A look at crystals that contain nitrogen through their formation energy and volume per atom

None of the numbers in this table were measured. They are the formation energy and volume per atom of 20 crystals that contain nitrogen, computed with PBEsol in VASP. The mean atomic mass was not computed in the calculations but derived from the formula.

| crystal | structure | mean atomic mass (u) | formation energy (eV/atom) | volume per atom (Å³) |
|---|---|---|---|---|
| In3Au3Sb2N2 | P4mm | 121 | 0.4636 | 20.13 |
| In5Sb3N2 | R3m | 97 | 0.2803 | 25.94 |
| ZrHf2CN | R3m | 95 | -1.1779 | 14.36 |
| CrW7N8 | P3m1 | 91 | -0.4454 | 9.78 |
| Hf3Ti2WN6 | Pm | 75 | -1.6554 | 10.46 |
| GaIn3As2N2 | Fmm2 | 74 | 0.0269 | 19.83 |
| Hf2Mo3N5 | I4/mmm | 71 | -1.0041 | 10.54 |
| AlIn2As2N | Imm2 | 70 | -0.1643 | 21.05 |
| CdSnPN | P3m1 | 69 | 0.3180 | 19.85 |
| Ti2IN | P-6m2 | 59 | -0.6810 | 14.87 |
| ZnIn2SnN4 | Pm | 59 | -0.0203 | 14.51 |
| Ga5BSb2N4 | P3m1 | 55 | -0.2090 | 14.97 |
| Al2InSbN2 | I-4m2 | 53 | -0.2272 | 16.97 |
| Ga3SbN4 | Amm2 | 48 | -0.0983 | 12.76 |
| NaNbNCl | P-6m2 | 41 | -0.6876 | 14.67 |
| Sc2InN3 | Pmmm | 41 | -1.2994 | 11.68 |
| ScInBN3 | Cm | 35 | -0.6665 | 11.34 |
| Al3GaP2N2 | Pm | 30 | -0.6319 | 14.87 |
| InB2N3 | P3m1 | 30 | -0.2275 | 8.69 |
| Al4InBN6 | Cm | 26 | -1.0388 | 10.36 |

- The formation energy ranges from -1.6554 eV/atom for Hf3Ti2WN6 up to 0.4636 eV/atom for In3Au3Sb2N2.
- As a rule of thumb, the volume per atom follows the formation energy here. A crystal whose formation energy is higher mostly has a volume per atom that is larger.
- One exception is InB2N3. Its formation energy of -0.2275 eV/atom is higher than the -1.1779 eV/atom of ZrHf2CN, but its volume per atom, at 8.69 Å³, is smaller than that of ZrHf2CN, at 14.36 Å³.
- The 3 crystals that contain hafnium have a mean formation energy of -1.2791 eV/atom, while the rest average -0.3123 eV/atom.
- The crystals Al2InSbN2 and InB2N3 have nearly the same formation energy, -0.2272 eV/atom and -0.2275 eV/atom, yet their volume per atom differs clearly: 16.97 Å³ against 8.69 Å³.